# Table of ionisation energy and mean nearest-neighbour distance for films with (100) faces

Below, the ionisation energy and mean nearest-neighbour distance are listed for 17 films with (100) faces. These values were obtained from calculations with PBEsol in the unnamed code.

| crystal | crystal structure | film | ionisation energy (eV) | mean nearest-neighbour distance (Å) |
|---|---|---|---|---|
| SrCu2O3(100) | Cmmm | 7.8 Å | 4.266 | 1.968 |
| Sr3SiO(100) | Pnma | 14.1 Å | 1.837 | 2.616 |
| BaScIO2(100) | Cmcm | 9.1 Å | 4.369 | 2.359 |
| ThSeO(100) | P4/nmm | 4.0 Å | 6.044 | 2.511 |
| Sr2MgB2S6(100) | C2/m | 14.5 Å | 4.450 | 2.090 |
| KAgSb2S4(100) | C2 | 10.2 Å | 5.038 | 2.523 |
| Ga2O3(100) | Pbcn | 11.0 Å | 6.613 | 1.912 |
| SrS3(100) | Aea2 | 6.7 Å | 4.735 | 2.287 |
| MgSb2O6(100) | P4_2/mnm | 9.4 Å | 8.191 | 1.966 |
| AlGaInSb3(100) | Imm2 | 11.1 Å | 4.590 | 2.679 |
| Li2SO4(100) | P2_1/c | 8.1 Å | 7.210 | 1.606 |
| ThGeO4(100) | I4_1/amd | 10.9 Å | 7.037 | 1.854 |
| Al2CuAgTe4(100) | I-42m | 15.2 Å | 5.045 | 2.563 |
| SrZnO2(100) | Pnma | 8.7 Å | 5.079 | 2.022 |
| Sr2Ca2Bi2O(100) | Imm2 | 9.6 Å | 2.971 | 2.694 |
| NbGaO4(100) | I-4m2 | 7.6 Å | 7.224 | 1.886 |
| AlGa2In3P6(100) | C2 | 12.0 Å | 5.386 | 2.395 |

Where the ionisation energy is higher, the mean nearest-neighbour distance is mostly smaller. This does not hold for ThSeO(100) and SrCu2O3(100). The ionisation energy of ThSeO(100) is higher (6.044 eV against 4.266 eV), but its mean nearest-neighbour distance is larger, at 2.511 Å against 1.968 Å. Similar values of ionisation energy, 5.045 eV for Al2CuAgTe4(100) and 5.079 eV for SrZnO2(100), go here with clearly different mean nearest-neighbour distances: 2.563 Å and 2.022 Å.